Films with (110) faces: work function and density of states near the Fermi level

Here 6 films with (110) faces appear with their work function and density of states near the Fermi level, each computed with MS2 using GPAW 26.7.0. The calculations start from structures already relaxed with LDA.

| crystal | crystal structure | film | work function (eV) | DOS within 0.2 eV of the Fermi level (states/eV per atom) |
|---|---|---|---|---|
| NbAlRu2(110) | P4/mmm | 8.7 Å | 4.612 | 0.47 |
| NbAs2(110) | C2/m | 9.3 Å | 4.907 | 0.40 |
| SrMgScCd(110) | – | 8 Å, Sr at the surface | 3.199 | 1.10 |
| Hf2Ta3(110) | C2/m | 8.8 Å | 4.092 | 1.31 |
| HfC(110) | rock salt | 9.7 Å | 3.487 | 0.29 |
| TaNbWC3(110) | I4mm | 4.4 Å | 3.609 | 0.42 |

Sorting by the work function leaves the density of states near the Fermi level without any clear pattern. Of all entries, Hf2Ta3(110) reaches the highest density of states near the Fermi level (1.31 states/eV per atom), while HfC(110) stays at the lowest (0.29 states/eV per atom).